# Results for crystals of four elements: maximum zone-centre phonon frequency without LO shift, minimum optical phonon frequency and formation energy

Below you find the maximum zone-centre phonon frequency without LO shift, minimum optical phonon frequency and formation energy for 11 crystals of four elements. The numbers are calculated values. We used SevenNet-0 in SevenNet 0.13.0. The column for mean atomic mass needs no calculation. The formula gives it directly.

\begin{tabular}{lrrrrr}
\hline
crystal & structure & max. phonon at Γ, no LO shift (cm⁻¹) & min. optical phonon at Γ (cm⁻¹) & formation energy (eV/atom) & mean atomic mass (u) \\
\hline
Ba2HgPdO4 & P4/mmm & 576 & 15.7 & -1.564 & 80.7 \\
AlInSbP & R3m & 401 & 62.6 & -0.236 & 73.6 \\
TiTaNbN3 & Imm2 & 455 & -121.0 & -1.238 & 60.6 \\
Ba2ZrRuO6 & Fm-3m & 736 & 99.0 & -2.534 & 56.3 \\
CoNiPtSi6 & P3m1 & 388 & 35.1 & -0.442 & 53.5 \\
Al5NiCu2Rh2 & C2/m & 335 & 79.6 & -0.633 & 52.7 \\
BaSrNb2O6 & Fm-3m & 716 & 63.6 & -2.796 & 50.7 \\
ZrTiGe2O6 & Fm-3m & 918 & -295.6 & -1.964 & 38.0 \\
ZrTi2NbO8 & I-4m2 & 806 & 71.7 & -2.872 & 34.0 \\
SrZrAl2O6 & I-42m & 740 & -210.1 & -3.030 & 32.9 \\
LiScN2O7 & C2 & 1127 & -442.4 & -1.024 & 17.4 \\
\hline
\end{tabular}

The highest maximum zone-centre phonon frequency without LO shift belongs to LiScN2O7 (1127 cm⁻¹). The lowest maximum zone-centre phonon frequency without LO shift belongs to Al5NiCu2Rh2 (335 cm⁻¹). Compare the maximum zone-centre phonon frequency without LO shift with the mean atomic mass. On the whole, a higher maximum zone-centre phonon frequency without LO shift comes with a lower mean atomic mass.

Compare Ba2HgPdO4 with Al5NiCu2Rh2. The maximum zone-centre phonon frequency without LO shift is 576 cm⁻¹ for Ba2HgPdO4 and 335 cm⁻¹ for Al5NiCu2Rh2. By the tendency, you would expect the opposite of what we find: the mean atomic mass of Ba2HgPdO4 is higher, 80.7 u against 52.7 u. The same happens with TiTaNbN3 and CoNiPtSi6. TiTaNbN3 has a higher maximum zone-centre phonon frequency without LO shift than CoNiPtSi6 (455 cm⁻¹ vs. 388 cm⁻¹). But the mean atomic mass of TiTaNbN3 is higher: 60.6 u vs. 53.5 u. The 7 crystals that contain oxygen have a mean maximum zone-centre phonon frequency without LO shift of 803 cm⁻¹. For the others the mean is 395 cm⁻¹.

In the phonon table, watch for negative numbers. Each one stands for an imaginary frequency. If any appear, the structure is not stable in this form.